Table 1 lists the density of states near the Fermi level and work function of 7 films that contain palladium. I calculated all values with PW91 in VASP 6.6.1. I took the crystal structures from earlier relaxations performed with PBE.

| crystal | crystal structure | film | DOS within 0.2 eV of the Fermi level (states/eV per atom) | work function (eV) |
|---|---|---|---|---|
| NiPdGe2(010) | P2_1/m | 5.3 Å | 0.441 | 4.4 |
| PdSi(100) | Pnma | 11.2 Å | 0.418 | 4.9 |
| PdSe2(010) | Pa-3 | 12.5 Å | 0.457 | 5.0 |
| PdPt3(111) | Cu3Au type | 11.4 Å | 1.998 | 5.6 |
| NiPdSiGe(100) | Pmn2_1 | 5.2 Å | 0.422 | 4.5 |
| ZnPd3(0001) | P6_3/mmc | 9.0 Å | 1.045 | 4.9 |
| Pd2Pt6Si3Ge(100) | – | 8 Å, Pd at the surface | 0.614 | 5.0 |

On the whole, the density of states near the Fermi level rises with the work function: where the work function is larger, the density of states near the Fermi level is mostly higher too. I find a departure from this tendency in PdSi(100) and NiPdGe2(010). The work function is 4.9 eV for PdSi(100) and 4.4 eV for NiPdGe2(010), so it is larger for PdSi(100), yet the density of states near the Fermi level of PdSi(100), 0.418 states/eV per atom, is lower than the 0.441 states/eV per atom of NiPdGe2(010). The comparison of PdSe2(010) with ZnPd3(0001) runs against the tendency too: the work function is larger for PdSe2(010) (5.0 eV) than for ZnPd3(0001) (4.9 eV), but the density of states near the Fermi level of PdSe2(010) (0.457 states/eV per atom) is lower than the 1.045 states/eV per atom I calculate for ZnPd3(0001).